**Calculated effective hole mass and band gap of crystals of three elements**

The table below lists the effective hole mass and band gap of 12 crystals of three elements, which I calculated with PBE+D3(BJ) in CP2K. Before these calculations, I relaxed all structures with PBE.

```
crystal   structure  hole mass (mₑ)  band gap (eV)
Sr3SiSe        P3m1           0.520            0.5
TeSe3O12        P-1           2.676            0.7
RbBiO2         R-3m           1.835            0.8
Te3SeO12        P-1           5.146            0.8
B4SbP3        P-43m           0.284            1.0
CaIn2Se4      I-42m           1.444            1.0
RbBiS2         R-3m           0.954            1.3
Al5InP6          Cm           0.407            1.9
Si3Ge3N8       Imm2           0.778            2.1
SiGe5N8        R-3m           0.780            2.1
Si5PbN8         I-4           1.300            2.1
Al3InO6          R3           2.447            3.5
```

Within this set, the band gap and the effective hole mass vary without any evident connection. Of the crystals in the table, Te3SeO12 has the largest effective hole mass (5.146 mₑ) and B4SbP3 the smallest (0.284 mₑ). The 4 crystals that contain oxygen have a mean effective hole mass of 3.026 mₑ, compared with 0.808 mₑ for the others.